Below are 9 point defects in crystals that contain antimony. For each one the outward shift of the neighbours and maximum shift of a host atom were calculated with PBE, using VASP.

```
crystal      crystal structure                                              defect  mean outward shift of neighbours (Å)  max. shift of a host atom (Å)
CaZn2Sb2                 P-3m1                        Sb vacancy, cell of 29 atoms                                −0.402                           0.83
AlGa2SbAs2                  Cm          Ga vacancy (site 3 of 4), cell of 23 atoms                                −0.217                           0.57
AlGa3In2Sb6               P3m1          In vacancy (site 1 of 2), cell of 35 atoms                                −0.489                           0.55
KSbS2                     C2/c                  S-on-Sb antisite, cell of 32 atoms                                −0.127                           0.30
Ga2In4SbAs5               P3m1  Sb-on-Ga antisite (next to 4 As), cell of 36 atoms                                 0.230                           0.29
Ga2SbP                   P-4m2                  P-on-Ga antisite, cell of 32 atoms                                 0.006                           0.21
InBi2SbTe6                   –   Te vacancy (site 6 of 6), sheet, cell of 19 atoms                                −0.036                           0.18
La2CuAgSb4               P-4m2                        Cu vacancy, cell of 31 atoms                                −0.009                           0.04
InSb               zinc blende                 In-on-Sb antisite, cell of 32 atoms                                −0.039                           0.04
```

The Sb-on-Ga antisite in Ga2In4SbAs5 has the largest outward shift of the neighbours in the table, 0.230 Å. The smallest outward shift of the neighbours belongs to the In vacancy in AlGa3In2Sb6, with −0.489 Å. As a rule, the maximum shift of a host atom is smaller in the crystals whose outward shift of the neighbours is larger. The rule is not strict. The trend fails for the Sb-on-Ga antisite in Ga2In4SbAs5 and the In-on-Sb antisite in InSb. Their outward shift of the neighbours values are 0.230 Å and −0.039 Å. Their maximum shift of a host atom values are 0.29 Å and 0.04 Å. The maximum shift of a host atom of the Sb-on-Ga antisite in Ga2In4SbAs5 is larger, although its outward shift of the neighbours is larger.